Change in volume per atom, substitution energy, distance to the site's neighbours and gap between filled and empty levels for a set of hafnium-doped crystals

For each of 7 hafnium-doped crystals, the table shows the change in volume per atom, substitution energy, distance to the site's neighbours and gap between filled and empty levels. These figures were computed with r2SCAN+D3(BJ), using the unnamed plane-wave code.

```
crystal     crystal structure                      defect  change in volume (%)  substitution energy (eV)  mean distance to neighbours (Å)  gap between filled and empty levels (eV)
SnS2                     R-3m  Hf-doped, cell of 36 atoms                 0.042                    −3.296                            2.563                                     1.099
Cu2ZnSnSe4              I-42m  Hf-doped, cell of 40 atoms                −0.280                    −2.167                            2.527                                     0.280
TiS2                CdI2 type  Hf-doped, cell of 27 atoms                 2.046                    −0.717                            2.504                                     0.246
MoSe2                P6_3/mmc  Hf-doped, cell of 24 atoms                 1.833                    −0.592                            2.602                                     0.000
CaTa4O11               P6_322  Hf-doped, cell of 32 atoms                 1.914                     1.099                            2.067                                     0.537
YCuO2                    R-3m  Hf-doped, cell of 28 atoms                −1.923                     2.034                            2.106                                     0.000
Ba3Nb2O8                 R-3m  Hf-doped, cell of 26 atoms                 0.960                     2.094                            1.933                                     0.000
```

In most pairs of crystals, the one with the higher substitution energy has the smaller gap between filled and empty levels. Compare Hf-doped CaTa4O11 with Hf-doped TiS2. With 1.099 eV against −0.717 eV, Hf-doped CaTa4O11 has the higher substitution energy. Its gap between filled and empty levels, however, is larger, at 0.537 eV against 0.246 eV.

Each defect is neutral, and its energy assumes that atoms are exchanged with the pure elements.